Effective electron mass and volume per atom of crystals that contain tantalum, calculated values

The following table reports calculated effective electron mass and volume per atom for 9 crystals that contain tantalum. The calculations were made with PBE, and SIESTA was used throughout.

| crystal | structure | electron mass (mₑ) | volume per atom (Å³) |
|---|---|---|---|
| TaNbO5 | Pmc2_1 | 0.73 | 17.4 |
| Na2TaNbO6 | P4/m | 0.42 | 12.3 |
| RbLiTa2O6 | Fm-3m | 0.40 | 12.9 |
| TaO2F | P4_2/mmc | 0.54 | 15.3 |
| SrLi2TaNbO7 | Cmcm | 0.43 | 12.2 |
| Na2TaNbSe6 | R3 | 0.55 | 25.6 |
| Ta2O5 | Pbam | 0.70 | 17.4 |
| TaAsO5 | C2/c | 0.74 | 14.2 |
| TaCu3Te4 | P-43m | 0.89 | 26.9 |

The largest effective electron mass in the table belongs to TaCu3Te4 (0.89 mₑ). The smallest is that of RbLiTa2O6 (0.40 mₑ). In general, a larger volume per atom is accompanied by a larger effective electron mass, though the relation is not strict. An exception is found in Na2TaNbSe6 and TaAsO5. The volume per atom of Na2TaNbSe6 is larger (25.6 Å³ against 14.2 Å³), but its effective electron mass, at 0.55 mₑ, is smaller than that of TaAsO5, at 0.74 mₑ. A further exception is found in RbLiTa2O6 and SrLi2TaNbO7: RbLiTa2O6 has the larger volume per atom (12.9 Å³ against 12.2 Å³), yet its effective electron mass (0.40 mₑ) is smaller than that of SrLi2TaNbO7 (0.43 mₑ).